For 10 crystals of space group Cm that contain sulfur, the band gaps were calculated with PBE using VASP. The results are tabulated below. The mean atomic mass column followed directly from each formula and was not calculated. The band gaps here came from PBE, which usually gives values smaller than those measured.

| crystal | mean atomic mass (u) | band gap (eV) |
|---|---|---|
| Cd3Se2S | 87.87 | 0.59 |
| Ba3PbS2O10 | 52.71 | 3.48 |
| BaPb3S2O10 | 61.44 | 3.51 |
| ZnCd2Te2S | 96.24 | 0.61 |
| Zn7HgSe2S6 | 63.03 | 1.18 |
| ZnHg2Te2S | 125.64 | 0.00 |
| Mg3HgS4 | 50.22 | 1.68 |
| Zn3Hg2Te2Se2S | 104.25 | 0.00 |
| Ag2As2Te3S3 | 84.46 | 0.00 |
| Pt2TeSe2S | 117.96 | 0.00 |

- Crystals with a larger band gap mostly had a lower mean atomic mass.
- Against this, BaPb3S2O10 had a larger band gap than Mg3HgS4 (3.51 eV and 1.68 eV), while its mean atomic mass was higher (61.44 u and 50.22 u).
- Likewise, ZnCd2Te2S showed the larger band gap (0.61 eV, compared with 0.00 eV for Ag2As2Te3S3), while its mean atomic mass was higher (96.24 u, compared with 84.46 u).
- For the 5 entries that contain tellurium, the mean band gap came to 0.12 eV. For the others it came to 2.09 eV.